Computed lattice parameter c and lattice parameter b for crystals of space group P2_1/m that contain nitrogen

The table lists the lattice parameter c and lattice parameter b of 8 crystals of space group P2_1/m that contain nitrogen, calculated with MACE-MPA-0 in MACE 0.3.16.

```
crystal   c (Å)  b (Å)
ZrHfNbN3   7.82   3.18
GeSn2N4    8.62   3.33
Nb2Cr2CN   7.15   3.12
Zr2HfN3    7.94   3.24
Hf2N2O     8.71   3.43
HfGe2N4    8.20   3.23
Si2CN4     7.33   2.78
Ge2SiN4    7.95   3.05
```

Among these crystals, the lattice parameter c is largest for Hf2N2O (8.71 Å) and smallest for Nb2Cr2CN (7.15 Å). Most crystals with a larger lattice parameter b also show a larger lattice parameter c. Compared with Ge2SiN4, ZrHfNbN3 goes against the tendency. Its lattice parameter b is larger (3.18 Å against 3.05 Å), but its lattice parameter c is smaller (7.82 Å against 7.95 Å). For the 3 crystals that contain germanium, the mean lattice parameter c is 8.26 Å, against 7.79 Å for the rest.